Calculated minimum direct gap, ionisation energy and electron affinity of sheets that contain molybdenum

Calculated minimum direct gap, ionisation energy and electron affinity for 8 sheets that contain molybdenum. Method: HSE06. Code: VASP. Before these runs, all structures were relaxed with PBE+D3(BJ).

| crystal | form | minimum direct gap (eV) | ionisation energy (eV) | electron affinity (eV) |
|---|---|---|---|---|
| MoTe4Br | 2 layers | 1.452 | 5.30 | 3.86 |
| WMoSe4 | 2 layers | 1.873 | 5.42 | 3.74 |
| MoSe2 | turned 180°, Se over Mo | 2.088 | 5.47 | 3.83 |
| WMoS4 | 3 layers | 2.138 | 5.64 | 4.05 |
| MoS2 | parallel, S over S | 2.390 | 6.13 | 3.95 |
| Mo2TeS3 | 2 layers | 1.843 | 6.27 | 4.64 |
| WMo3S8 | single layer | 2.402 | 6.30 | 3.90 |
| WMoO4 | 3 layers | 2.290 | 6.94 | 5.42 |

Largest value of ionisation energy is for WMoO4 (6.94 eV). Smallest is for MoTe4Br (5.30 eV). Ionisation energy and electron affinity tend to rise together here. There are exceptions. WMo3S8 and WMoS4 go against this. Ionisation energy: 6.30 eV for WMo3S8, 5.64 eV for WMoS4. Electron affinity: 3.90 eV for WMo3S8, 4.05 eV for WMoS4. So WMo3S8 has the higher ionisation energy but the smaller electron affinity.